Worked example: formation energy and mean nearest-neighbour distance of crystals of space group P3m1

The table below lists the calculated formation energy and mean nearest-neighbour distance of 9 crystals of space group P3m1, obtained with PBEsol in GPAW. Only the mean atomic mass was obtained without calculation, simply from the formula.

```
crystal,mean atomic mass (u),formation energy (eV/atom),mean nearest-neighbour distance (Å)
In4SbAs3,100.73,-0.1485,2.654
Cd3PbSeS3,89.95,-0.5248,2.573
MgZn5Te3Se3,80.91,-0.5927,2.501
Si2Ge4SnPb,84.07,0.1766,2.486
HfSiGe2,87.96,0.2784,2.484
Y2AsN,66.69,-1.1153,2.378
NaYSO,39.99,-1.9588,2.261
TiTeO,63.82,-1.7262,2.258
Zr2TiPb3O9,66.39,-2.4773,2.066
```

Of all entries, HfSiGe2 shows the highest formation energy (0.2784 eV/atom), while Zr2TiPb3O9 shows the lowest (−2.4773 eV/atom). If the rows are compared pairwise, the one with the higher mean atomic mass usually also has the higher formation energy. Compare In4SbAs3 with HfSiGe2. With 100.73 u against 87.96 u, In4SbAs3 has the higher mean atomic mass, and still its formation energy is lower: −0.1485 eV/atom against 0.2784 eV/atom. Similar mean atomic mass does not guarantee similar formation energy, as Y2AsN (66.69 u, −1.1153 eV/atom) and Zr2TiPb3O9 (66.39 u, −2.4773 eV/atom) show.